Calculated formation energy, mean nearest-neighbour distance and density of crystals of space group P6_3/mmc

For 10 crystals of space group P6_3/mmc I ran PET-OMAD-S calculations in UPET. The table shows the resulting formation energy, mean nearest-neighbour distance and density. I didn't compute the mean atomic mass. It is simply worked out from the formula.

```
crystal  formation energy (eV/atom)  mean nearest-neighbour distance (Å)  density (g/cm³)  mean atomic mass (u)
AlInSe3                      -0.547                               2.5528            5.239                  75.7
AlInTe3                      -0.172                               2.7740            5.652                 104.9
Hf3Be                         0.110                               2.8765           12.307                 136.1
Tl3Pb                         0.002                               3.4329           11.773                 205.1
HfC                          -0.671                               2.2174           10.797                  95.3
WB2                          -0.416                               1.9493           12.126                  68.5
AlInS3                       -0.766                               2.4181            3.869                  47.6
Zr2SnC                       -0.898                               2.4887            7.399                  78.3
MgZn                         -0.080                               2.7398            4.274                  44.8
BaGe3                        -0.414                               2.8305            5.994                  88.8
```

In general, the mean nearest-neighbour distance and the formation energy go up together here. Where the mean nearest-neighbour distance is larger, the formation energy tends to be higher too. I'd point to Zr2SnC and WB2 as one exception. The mean nearest-neighbour distance is 2.4887 Å for Zr2SnC and 1.9493 Å for WB2, while the formation energy is -0.898 eV/atom for Zr2SnC and -0.416 eV/atom for WB2, so the formation energy of Zr2SnC is lower despite its larger mean nearest-neighbour distance. Another exception is BaGe3: its mean nearest-neighbour distance is larger than that of MgZn (2.8305 Å against 2.7398 Å), yet its formation energy is lower (-0.414 eV/atom against -0.080 eV/atom). Tl3Pb has the largest mean nearest-neighbour distance in the table at 3.4329 Å, and WB2 has the smallest mean nearest-neighbour distance at 1.9493 Å.